For 12 crystals of space group P-1 we calculated the minimum direct gap, mean nearest-neighbour distance and lattice parameter b with PBE, using Quantum ESPRESSO, and the results are collected in the table below.

```
crystal,minimum direct gap (eV),mean nearest-neighbour distance (Å),b (Å)
Al2SiO5,5.488,1.734,7.2135
AlPbH2O2F3,4.709,1.491,6.4727
Pb2B2O5,2.912,1.607,6.6891
Li2BiSbF12,2.898,1.990,5.6181
Hg2B2O5,2.784,1.515,7.8420
Li2BiAsF12,2.775,1.920,5.5305
Cd2B2O5,2.463,1.567,6.4661
ZnCdPt2F12,1.994,1.990,5.5956
MnAlO3,1.345,1.876,4.9507
RuP4,1.329,2.225,7.1984
YSc8InN10,0.945,2.225,6.4581
MnP4,0.550,2.217,5.8358
```

Across the table, the minimum direct gap ranges from 0.550 eV for MnP4 to 5.488 eV for Al2SiO5. As a rule, though not in every case, the crystals with a larger minimum direct gap are those with a smaller mean nearest-neighbour distance.

Al2SiO5 and Hg2B2O5 go against this tendency: with a minimum direct gap of 5.488 eV, Al2SiO5 exceeds Hg2B2O5 (2.784 eV) in this respect, yet its mean nearest-neighbour distance, 1.734 Å, is larger than that of Hg2B2O5, 1.515 Å. Taken as a group, the 3 crystals that contain aluminium average 3.847 eV in minimum direct gap, against 2.072 eV for all other entries.

Some of these crystals exist only on paper, and calculations like these do not show which of them can be made.